Values: surface energy and mean nearest-neighbour distance of 17 films with (100) faces, obtained from PET-OMat-S calculations run in UPET.

```
crystal          crystal structure    film  surface energy (J/m²)  mean nearest-neighbour distance (Å)
VO2(100)                    rutile   4.5 Å                    1.0                                 1.84
TaVO4(100)                    Cmmm   6.6 Å                    1.2                                 1.89
GaAlN2(100)                  P-4m2  11.0 Å                    2.0                                 1.89
TiTaN(100)                    Cmmm   7.0 Å                    2.3                                 2.09
LiFeP(100)                  P4/nmm   3.6 Å                    1.4                                 2.28
FeCoNi(100)                   I4mm   3.7 Å                    2.4                                 2.35
Fe3Ni2(100)                   C2/m  11.6 Å                    2.2                                 2.38
FeCo(100)                     Cmmm   9.7 Å                    2.7                                 2.40
Ga5SbAs2P2(100)              I-4m2   8.0 Å                    0.5                                 2.44
CeZnSbO(100)                P4/nmm   8.2 Å                    0.5                                 2.45
Al2NiPt(100)                  P2_1   9.5 Å                    1.6                                 2.48
BaZn2P2(100)                I4/mmm   4.0 Å                    0.5                                 2.51
Cu2Pt(100)                  I4/mmm   5.5 Å                    1.7                                 2.53
TaWMo(100)                    Fmm2   4.8 Å                    3.3                                 2.57
TiTaSi2(100)                  Cmmm   8.9 Å                    1.8                                 2.58
HfSi(100)                     Pnma  17.1 Å                    2.3                                 2.58
AgAuPdSn(100)               Pmn2_1   9.4 Å                    0.6                                 2.85
```

No clear link between mean nearest-neighbour distance and surface energy appears in these values.